Below are the maximum shift of a host atom and outward shift of the neighbours of 11 point defects in crystals that contain aluminium. They were calculated with UPET, using PET-MAD-S 1.6.

| crystal | crystal structure | defect | max. shift of a host atom (Å) | mean outward shift of neighbours (Å) |
|---|---|---|---|---|
| Al4SbPN2 | Pm | P-on-Sb antisite, cell of 32 atoms | 0.29 | -0.20 |
| Al3In3As2N4 | P3m1 | N vacancy (site 3 of 4), cell of 35 atoms | 0.10 | -0.05 |
| Mg4AlSb | R-3m | Sb-on-Mg antisite (10-fold site), cell of 24 atoms | 0.12 | 0.04 |
| Al3S4 | Fd-3m | Al vacancy (6-fold site), cell of 55 atoms | 0.13 | 0.03 |
| ZrAl2 | P6_3/mmc | Al-on-Zr antisite, cell of 36 atoms | 0.10 | 0.01 |
| Al3In2As4P | Imm2 | As vacancy (site 2 of 4), cell of 29 atoms | 0.54 | -0.10 |
| Al2Ga2PN3 | P3m1 | N-on-P antisite, cell of 32 atoms | 0.18 | -0.12 |
| Al | hcp | Al vacancy, cell of 47 atoms | 0.04 | -0.04 |
| AlIr | R-3m | Al vacancy, cell of 31 atoms | 0.09 | -0.04 |
| AlInSbAs | R3m | Sb-on-Al antisite, cell of 28 atoms | 0.19 | 0.17 |
| BaAl4 | I4/mmm | Ba vacancy, +1.5% biaxial strain in the (001) plane, cell of 24 atoms | 0.04 | -0.03 |

Averaged over the 3 crystals that contain phosphorus, the maximum shift of a host atom was 0.34 Å. For the remaining crystals the mean was 0.10 Å. The outward shift of the neighbours showed no clear dependence on maximum shift of a host atom across the table.